For 6 sheets that contain germanium, the ionisation energy, electron affinity and band gap were calculated with HSE06 using VASP 6.6.1. The results are given in the table below. Structural relaxation had been carried out beforehand with rev-vdW-DF2, and those structures were used without change.

```
crystal                      form  ionisation energy (eV)  electron affinity (eV)  band gap (eV)
GeC        turned 180°, C over Ge                     5.3                     2.7          2.622
GeS                      4 layers                     5.3                     3.3          1.937
Ge3SnSe4                 2 layers                     4.9                     3.6          1.322
GeSe                     5 layers                     4.8                     3.6          1.263
Ge4Te2SeS                2 layers                     4.7                     3.6          1.016
La2GeI2                  2 layers                     5.1                     4.4          0.726
```

With 4.4 eV, La2GeI2 showed the largest electron affinity of all entries. At the other end, the electron affinity of GeC was 2.7 eV. A tendency was seen for the electron affinity to be smaller in crystals with a larger band gap.